I ran 6 elemental crystals through SIESTA at the BLYP level. The table gives their Drude plasma energy and product of resistivity and mean free path.

```json
[
  {"crystal": "Li (bcc)", "Drude plasma energy (eV)": 6.8, "resistivity × mean free path (×10⁻¹⁶ Ω m²)": 9.242},
  {"crystal": "Ca (fcc)", "Drude plasma energy (eV)": 4.0, "resistivity × mean free path (×10⁻¹⁶ Ω m²)": 12.669},
  {"crystal": "Li (R-3m)", "Drude plasma energy (eV)": 6.6, "resistivity × mean free path (×10⁻¹⁶ Ω m²)": 9.437},
  {"crystal": "Ir (fcc)", "Drude plasma energy (eV)": 10.1, "resistivity × mean free path (×10⁻¹⁶ Ω m²)": 3.782},
  {"crystal": "Li (hcp)", "Drude plasma energy (eV)": 6.6, "resistivity × mean free path (×10⁻¹⁶ Ω m²)": 9.367},
  {"crystal": "Li (fcc)", "Drude plasma energy (eV)": 6.7, "resistivity × mean free path (×10⁻¹⁶ Ω m²)": 9.201}
]
```

Crystals with a larger product of resistivity and mean free path mostly have a lower Drude plasma energy. It's a tendency, not a rule. The trend breaks for Li (bcc) and Li (fcc). Their products of resistivity and mean free path are 9.242 ×10⁻¹⁶ Ω m² and 9.201 ×10⁻¹⁶ Ω m², their Drude plasma energies 6.8 eV and 6.7 eV. So Li (bcc) has the larger product of resistivity and mean free path but a higher Drude plasma energy. Ir has the smallest product of resistivity and mean free path here, 3.782 ×10⁻¹⁶ Ω m². At the other end is Ca, with 12.669 ×10⁻¹⁶ Ω m².